**Calculated maximum atomic spin moment and degree of spin polarisation near the Fermi level for crystals of two elements**

For 10 crystals of two elements, we calculated the maximum atomic spin moment and degree of spin polarisation near the Fermi level with LDA, using FLEUR MaX-R8.1. The results are collected in the following table. The crystal structures had been relaxed with PBEsol before these calculations. No calculation is involved in the mean atomic mass. It is fixed by the formula.

| crystal | structure | mean atomic mass (u) | max. spin moment of an atom (μB) | degree of spin polarisation (%) |
|---|---|---|---|---|
| AlCo3 | Fm-3m | 51 | 1.58 | 66 |
| CoNi | P4/mmm | 59 | 1.63 | 72 |
| SrCo2 | cubic Laves | 68 | 1.25 | 66 |
| Sm2O3 | P-3m1 | 70 | 5.07 | 100 |
| FeRu | CsCl type | 78 | 2.23 | 30 |
| CoPd | WC type | 83 | 1.88 | 73 |
| Co3Au | Cu3Au type | 93 | 1.62 | 75 |
| CoPd3 | P4/mmm | 95 | 1.97 | 50 |
| CoAg3 | Imm2 | 96 | 1.59 | 67 |
| Co4Pt5 | I4/mmm | 135 | 1.77 | 34 |

The maximum atomic spin moment is largest for Sm2O3 (5.07 μB) and smallest for SrCo2 (1.25 μB). For these crystals, the mean atomic mass and the maximum atomic spin moment appear to be unrelated.